For 16 crystals of space group P6/mmm the table gives bulk modulus and elastic constant C33, each value calculated at the PBE level with VASP.

| crystal | bulk modulus (GPa) | C33 (GPa) |
|---|---|---|
| NaTl2 | 20 | 23.3 |
| TlBi2 | 40 | 67.4 |
| HgBi2 | 42 | 92.0 |
| LaH2Cl | 46 | 170.4 |
| CaAl2 | 46 | 41.0 |
| SrAu2 | 52 | 51.0 |
| WSe3 | 57 | 148.2 |
| LuH2Cl | 61 | 241.3 |
| ScH2Cl | 66 | 257.9 |
| Ag2Hg | 72 | 138.8 |
| WS3 | 73 | 198.5 |
| CaCu5 | 90 | 174.4 |
| Ti | 112 | 248.4 |
| HfBe5 | 132 | 279.6 |
| MgB2 | 149 | 258.7 |
| NbB2 | 288 | 436.1 |

- There is a tendency here: where the bulk modulus is higher, the elastic constant C33 is usually higher too.
- Compare CaCu5 with ScH2Cl. The bulk modulus is higher for CaCu5 (90 GPa against 66 GPa), but the elastic constant C33 of CaCu5 is lower (174.4 GPa against 257.9 GPa).
- We see the same kind of exception again with CaAl2 and TlBi2. Here CaAl2 has the higher bulk modulus, 46 GPa against 40 GPa for TlBi2, so you might expect its elastic constant C33 to follow, but the elastic constant C33 of CaAl2 is lower, at 41.0 GPa compared with 67.4 GPa.
- NbB2 comes out with the highest bulk modulus in the table, 288 GPa, while NaTl2 has the lowest, 20 GPa.